Table of density, formation energy and Poisson's ratio for crystals that contain mercury

We calculated the density, formation energy and Poisson's ratio of 14 crystals that contain mercury with MACE-MPA-0+D3(BJ) in MACE 0.3.16. The results are collected in the table.

```
crystal,structure,density (g/cm³),formation energy (eV/atom),Poisson's ratio
Zn3Cd2HgS6,Pm,5.0,-0.6814,0.357
Hg3TeS2,C2,8.4,-0.1627,0.280
SrHgPBr,Pmm2,5.4,-0.9579,0.285
Cu2HgSiTe4,I-42m,6.5,-0.0491,0.342
ZnCdHg2Te4,Pmm2,6.8,-0.2254,0.354
ZnHg4Te5,I-4m2,7.4,-0.1452,0.351
Au2HgSiTe4,I-42m,7.7,0.0065,0.417
HgSbS3,P-1,5.5,-0.0787,0.302
MgZnHgTe3,Cm,5.8,-0.4142,0.350
Zn3Hg3Te5S,P3m1,6.7,-0.2262,0.371
MgBeHg2S4,P3m1,5.3,-0.6498,0.387
Hg4Te3Se,R3m,7.7,-0.1120,0.358
Cd3Hg3Se5S,P3m1,6.6,-0.3926,0.392
Zn5Hg3O8,Pm,7.8,-1.0851,0.401
```

Of the crystals listed, Au2HgSiTe4 has the highest Poisson's ratio (0.417) and Hg3TeS2 the lowest (0.280). Within this set, knowing the density of a crystal says little about its Poisson's ratio. SrHgPBr and MgBeHg2S4 have almost the same density (5.4 g/cm³ and 5.3 g/cm³) but clearly different Poisson's ratio (0.285 and 0.387).